## Band gaps for a set of crystals that contain tellurium

In the table below are the band gaps of 12 crystals that contain tellurium. These values were not taken from elsewhere but calculated by us with GLLB-SC in GPAW 26.7.0. Structural relaxation had already been carried out with PBE before these values were calculated. The column for mean atomic mass is derived from the formulas alone and required no calculation.

```
crystal     structure  band gap (eV)  mean atomic mass (u)
Cd4TeS3         P-43m           1.61                    84
Ge3TeSeS         P3m1           0.81                    76
CdPbTe2           R3m           1.71                   144
Cd3TeSeS         Imm2           1.18                    96
Ga2CdTe4          I-4           1.76                   109
Zn3Te2Se       P6_3mc           1.07                    88
Zn3Te2Se       Cmc2_1           1.65                    88
Te5Se              C2           0.59                   119
WTeO6             R-3           3.14                    51
Pb6Te3Se2S         C2           1.24                   151
Ba2TeO           P3m1           3.51                   105
InTlTe2        I4/mcm           1.22                   144
```

Of all the entries, Ba2TeO shows the largest band gap, namely 3.51 eV, and Te5Se the smallest, namely 0.59 eV. The mean atomic mass and the band gap do not appear to be connected in any clear way for these crystals.